Calculated Fermi velocity and density of states near the Fermi level for a set of crystals of space group P4/mmm

The following table reports calculated values of the Fermi velocity and density of states near the Fermi level for 6 crystals of space group P4/mmm, obtained at the PW91 level in FLEUR MaX-R8.1. The crystal structures used here had previously been relaxed with LDA. The mean atomic mass requires no calculation, since it is fixed by the formula of each crystal.

```
crystal	mean atomic mass (u)	mean Fermi velocity (×10⁵ m/s)	DOS within 0.2 eV of the Fermi level (states/eV per atom)
TiVCN	31.2	4.976	0.518
TiCrCN	31.5	3.401	0.586
TiMoCN	42.5	6.241	0.498
MnGa	62.3	5.231	0.451
InAg	111.3	11.719	0.333
FePt	125.5	5.302	0.613
```

On the whole, the Fermi velocity and the mean atomic mass rise together: where the Fermi velocity is higher, the mean atomic mass is usually higher too. One pair that goes against it is TiVCN and TiCrCN. Although TiVCN has the higher Fermi velocity, 4.976 ×10⁵ m/s compared with 3.401 ×10⁵ m/s, its mean atomic mass of 31.2 u is lower than the 31.5 u of TiCrCN.